Results for crystals with the hcp structure: lattice parameter c and volume per atom

The table lists 14 crystals with the hcp structure with their lattice parameter c and volume per atom. We calculated these values with MACE-MPA-0, using MACE 0.3.16.

\begin{tabular}{lrr}
\hline
crystal & c (Å) & volume per atom (Å³) \\
\hline
Cu & 4.211 & 12.0 \\
Tb & 5.744 & 32.1 \\
Fe & 3.911 & 10.1 \\
Hf & 5.058 & 22.4 \\
Er & 5.597 & 30.5 \\
Mo & 4.929 & 16.2 \\
V & 4.701 & 13.6 \\
Re & 4.459 & 15.2 \\
Sm & 5.857 & 34.0 \\
Sn & 5.587 & 27.5 \\
In & 5.576 & 27.4 \\
Nb & 5.306 & 18.8 \\
Zr & 5.189 & 23.5 \\
Sb & 5.544 & 27.2 \\
\hline
\end{tabular}

The volume per atom spans from 10.1 Å³ for Fe to 34.0 Å³ for Sm. We observe a positive trend between the lattice parameter c and the volume per atom. Exceptions may occur. Compare V with Re. The lattice parameter c is larger for V (4.701 Å against 4.459 Å). The volume per atom is smaller for V (13.6 Å³ against 15.2 Å³).